**Calculated interlayer binding energy and band gap of sheets that contain selenium**

Using r2SCAN+D3(BJ) in VASP, I worked out the interlayer binding energy and band gap for 8 sheets that contain selenium, and these calculated values make up the table below.

```
crystal                             form  binding energy of the two layers (J/m²)  band gap (eV)
NbTeSe              parallel, Se over Nb                                    0.456          0.000
TiSe2               parallel, Se over Ti                                    0.357          0.000
BiSbTe2Se           parallel, Te over Se                                    0.313          0.679
Sb2TeSe2         turned 180°, Se over Se                                    0.184          0.908
SnSe2            turned 180°, Se over Se                                    0.167          0.993
Bi2TeSe2            parallel, Se over Se                                    0.176          1.291
Ga2TeSe    turned 180°, Se over a hollow                                    0.248          1.367
GaInSe2             parallel, Se over Se                                    0.160          1.635
```

In most cases a larger band gap goes with a lower interlayer binding energy. One exception concerns Ga2TeSe and SnSe2. The band gap is larger for Ga2TeSe (1.367 eV) than for SnSe2 (0.993 eV), while the interlayer binding energy of Ga2TeSe, at 0.248 J/m², is higher than that of SnSe2, at 0.167 J/m².